Density of states near the Fermi level and change in volume per atom for gallium-doped crystals that contain carbon

Here we collect 11 gallium-doped crystals that contain carbon. For each one the table gives the density of states near the Fermi level and change in volume per atom, calculated with PBEsol using VASP.

| crystal | crystal structure | defect | DOS within 0.4 eV of the Fermi level (states/eV per atom) | change in volume (%) |
|---|---|---|---|---|
| Si5Ge2C3 | Cm | Ga-doped, cell of 30 atoms | 0.179 | 1.52 |
| SnGeSiC | R3m | Ga-doped, cell of 28 atoms | 0.109 | 0.35 |
| Si3Ge2C | P3m1 | Ga-doped, cell of 24 atoms | 0.168 | 0.22 |
| SiSn2C | P-4m2 | Ga-doped, cell of 32 atoms | 0.203 | -1.69 |
| Si4Ge3Sn2C3 | Pmm2 | Ga-doped, cell of 24 atoms | 0.110 | 0.18 |
| WSiC2 | P3m1 | Ga-doped, cell of 32 atoms | 0.323 | 1.30 |
| Ti4AlSbC2 | P-6m2 | Ga-doped, cell of 32 atoms | 0.501 | -0.26 |
| Si14GeC | P3m1 | Ga-doped, cell of 64 atoms | 0.096 | -0.07 |
| Si3GeC2 | I-4m2 | Ga-doped, cell of 30 atoms | 0.182 | 1.03 |
| CdSiTeC | P3m1 | Ga-doped, cell of 36 atoms | 0.252 | 0.17 |
| Si4Ge2SnC3 | R3m | Ga-doped, cell of 30 atoms | 0.173 | -0.01 |

Knowing the density of states near the Fermi level of one of these crystals tells you little about its change in volume per atom.